### Crystals with the rutile structure: calculated minimum optical phonon frequency, maximum zone-centre phonon frequency without LO shift and lattice parameter c

The table lists the minimum optical phonon frequency, maximum zone-centre phonon frequency without LO shift and lattice parameter c of 10 crystals with the rutile structure, calculated with PET-MAD-S 1.6 in UPET.

```
crystal,min. optical phonon at Γ (cm⁻¹),"max. phonon at Γ, no LO shift (cm⁻¹)",c (Å)
Rb2O,-38.8,258.9,4.41
K2O,-49.5,276.8,4.23
IrSe2,-74.0,310.0,3.90
IrS2,-120.3,488.7,3.69
Na2O,58.2,360.2,3.64
TiS2,28.2,399.7,3.41
PbO2,29.1,637.4,3.40
ZrO2,110.2,775.1,3.26
IrO2,164.0,760.8,3.17
Li2O,179.4,734.6,3.06
```

Crystals with a larger lattice parameter c tend to have a lower maximum zone-centre phonon frequency without LO shift. An exception appears when ZrO2 is compared with Li2O. With a lattice parameter c of 3.26 Å against 3.06 Å, ZrO2 has the larger lattice parameter c, while its maximum zone-centre phonon frequency without LO shift (775.1 cm⁻¹) is higher than that of Li2O (734.6 cm⁻¹). The lattice parameter c is almost equal for TiS2 and PbO2, at 3.41 Å and 3.40 Å. Their maximum zone-centre phonon frequencies without LO shift differ clearly, at 399.7 cm⁻¹ and 637.4 cm⁻¹. Among these crystals, the lattice parameter c is largest for Rb2O (4.41 Å) and smallest for Li2O (3.06 Å). Phonon frequencies below zero in this table stand for imaginary frequencies. Their presence means that the structure is not stable as given.